# Volume per atom, band gap and formation energy of crystals that contain indium

The table lists volume per atom, band gap and formation energy for 9 crystals that contain indium. All values were calculated with PBE in the unnamed code.

| crystal | structure | volume per atom (Å³) | band gap (eV) | formation energy (eV/atom) |
|---|---|---|---|---|
| K6InAs3 | P2_1/m | 34.641 | 0.29 | −0.408 |
| In6As | R-3m | 34.338 | 0.00 | 0.131 |
| InAu2Sb2 | I4/mmm | 26.745 | 0.00 | 0.047 |
| In6As3P2N | P31m | 25.829 | 0.00 | −0.112 |
| In4Co6AgPd | Pmm2 | 17.172 | 0.00 | 0.206 |
| AlInPt5 | P4/mmm | 16.682 | 0.00 | −0.469 |
| AlGaIn2N4 | I-4 | 13.395 | 0.87 | −0.361 |
| LiInSnO4 | Pmc2_1 | 12.547 | 1.88 | −1.702 |
| InPO4 | Cmmm | 10.327 | 0.78 | −1.479 |

A larger band gap mostly goes with a lower formation energy in this table. AlGaIn2N4 goes against this: its band gap is larger than that of AlInPt5 (0.87 eV against 0.00 eV), yet its formation energy is higher (−0.361 eV/atom against −0.469 eV/atom).